Formation energy and mean nearest-neighbour distance of crystals of space group R3m that contain nitrogen

Below are formation energy and mean nearest-neighbour distance of 11 crystals of space group R3m that contain nitrogen. All values were calculated with PBEsol in VASP.

```
crystal,formation energy (eV/atom),mean nearest-neighbour distance (Å)
In5As2P2N,-0.04,2.451
Al4In3As6N,-0.18,2.416
In2AsN,0.12,2.290
YSc3GaN5,-1.62,2.234
Pt3Sn2IN,0.02,2.230
AlGa6Sb4N3,0.14,2.224
AlInAsN,-0.27,2.144
HfTi4CN4,-1.75,2.134
Ga2In2AsN3,-0.09,2.082
Al2Ga3N5,-0.97,1.916
B4As2PN,-0.01,1.857
```

The formation energy of AlGa6Sb4N3, 0.14 eV/atom, is the highest in the table. That of HfTi4CN4, −1.75 eV/atom, is the lowest. No clear relation between formation energy and mean nearest-neighbour distance shows in this table.